## Minimum direct gap and mean nearest-neighbour distance of crystals of three elements

Below are calculated values of minimum direct gap and mean nearest-neighbour distance for 10 crystals of three elements. The calculations used r2SCAN+rVV10 in VASP 6.6.1. The column of mean atomic mass comes from the formula, not from the calculations.

```
crystal           minimum direct gap (eV)  mean atomic mass (u)  mean nearest-neighbour distance (Å)
AlPS4 (I-4)                         2.991                 31.03                                 2.08
GePbO2 (P4mm)                       2.269                 77.96                                 2.12
GeSnO4 (Cmmm)                       1.772                 42.56                                 1.92
HfPtS4 (P3m1)                       1.734                 83.64                                 2.46
NaAsSe2 (R-3m)                      1.516                 63.96                                 2.78
Cd4SeS3 (P-43m)                     1.341                 78.10                                 2.55
NiPSe3 (R-3)                        1.258                 65.32                                 2.27
Sn2Se3S (Cm)                        1.251                 84.40                                 2.65
InBP2 (P-4m2)                       0.666                 46.89                                 2.17
Si3Ge4Sn (P-43m)                    0.475                 61.69                                 2.44
```

Where the mean atomic mass is higher, the mean nearest-neighbour distance is mostly larger too. GePbO2 and Si3Ge4Sn do not fit the tendency. The mean atomic mass is 77.96 u for GePbO2 and 61.69 u for Si3Ge4Sn. The mean nearest-neighbour distance is 2.12 Å for GePbO2 and 2.44 Å for Si3Ge4Sn, so the mean nearest-neighbour distance of GePbO2 is smaller.